Maximum zone-centre phonon frequency without LO shift and elastic constant C13 across crystals that contain copper

The table lists the maximum zone-centre phonon frequency without LO shift and elastic constant C13 of 12 crystals that contain copper, calculated with MACE-MPA-0 in MACE 0.3.16.

\begin{tabular}{lrr}
\hline
crystal & max. phonon at Γ, no LO shift (cm⁻¹) & C13 (GPa) \\
\hline
ZnCu2SnO4 (P-3m1) & 658.2 & 91.0 \\
CuIr2 (I4/mcm) & 407.7 & 238.7 \\
Al2Ni3Cu (P-6m2) & 367.5 & 60.7 \\
Mg2ScCuS4 (I-42m) & 328.2 & 53.5 \\
Ti3Ta2CuRu4 (P4mm) & 314.6 & 151.4 \\
AlCoNiCu (P4mm) & 296.1 & 141.4 \\
Cu5Se2S3 (R3m) & 295.7 & 51.0 \\
Al5NiCuPt2 (P3m1) & 292.7 & 92.4 \\
AlCu9Pt2 (P4/mmm) & 278.1 & 131.8 \\
AlCu2Mo (P4/mmm) & 275.8 & 164.7 \\
NbCo2Cu (P4/mmm) & 240.7 & 168.5 \\
MnCu3Sb2 (P4mm) & 174.9 & 60.6 \\
\hline
\end{tabular}

The maximum zone-centre phonon frequency without LO shift is highest for ZnCu2SnO4 (658.2 cm⁻¹) and lowest for MnCu3Sb2 (174.9 cm⁻¹). Across these entries, elastic constant C13 and maximum zone-centre phonon frequency without LO shift vary without a clear connection. The maximum zone-centre phonon frequency without LO shift of ZnCu2SnO4 is 658.2 cm⁻¹, that of Al5NiCuPt2 292.7 cm⁻¹, although their elastic constant C13 is nearly the same (91.0 GPa against 92.4 GPa).